## Minimum direct gap, mean nearest-neighbour distance and lattice parameter c of crystals with the wurtzite structure

The values in this table are calculated minimum direct gap, mean nearest-neighbour distance and lattice parameter c for 8 crystals with the wurtzite structure, obtained with RPBE as implemented in GPAW 26.7.0.

| crystal | minimum direct gap (eV) | mean nearest-neighbour distance (Å) | c (Å) |
|---|---|---|---|
| SiC | 3.939 | 1.9065 | 5.11 |
| BP | 2.733 | 1.9767 | 5.34 |
| AlP | 2.366 | 2.3995 | 6.42 |
| BeTe | 2.722 | 2.4717 | 6.64 |
| AlAs | 1.690 | 2.4995 | 6.70 |
| InP | 0.498 | 2.5986 | 6.95 |
| AlSb | 0.972 | 2.7134 | 7.28 |
| CdTe | 0.654 | 2.8987 | 7.75 |

Crystals with a larger minimum direct gap mostly have a smaller lattice parameter c. The tendency does not hold for BeTe and AlP. Although the minimum direct gap of BeTe, 2.722 eV, is larger than that of AlP, 2.366 eV, its lattice parameter c of 6.64 Å is larger than the 6.42 Å of AlP.